This entry gives volume per atom, lattice parameter c and density for 15 crystals of the CdI2 type. The values come from PET-MAD-S 1.6 calculations in UPET.

| crystal | volume per atom (Å³) | c (Å) | density (g/cm³) |
|---|---|---|---|
| TaW2 | 16.54 | 2.783 | 18.360 |
| W2N | 12.17 | 5.334 | 17.361 |
| W2Mo | 15.86 | 2.747 | 16.177 |
| Rh2Ir | 13.93 | 6.614 | 15.811 |
| Ta2N | 13.37 | 4.909 | 15.562 |
| RhRu2 | 13.59 | 6.586 | 12.423 |
| Hg2F | 18.98 | 6.950 | 12.257 |
| Cu2Rh | 12.40 | 6.309 | 10.270 |
| Ag2O | 14.15 | 4.953 | 9.067 |
| PdTe2 | 25.31 | 5.253 | 7.908 |
| In2F | 20.65 | 6.882 | 6.665 |
| V2C | 10.75 | 4.535 | 5.865 |
| Zr2S | 20.32 | 5.684 | 5.844 |
| CoSi2 | 11.85 | 5.358 | 5.379 |
| Li2F | 11.69 | 4.986 | 1.557 |

The largest volume per atom is that of PdTe2, at 25.31 Å³. The smallest volume per atom is that of V2C, at 10.75 Å³. Volume per atom says little about lattice parameter c in this set. No clear pattern shows.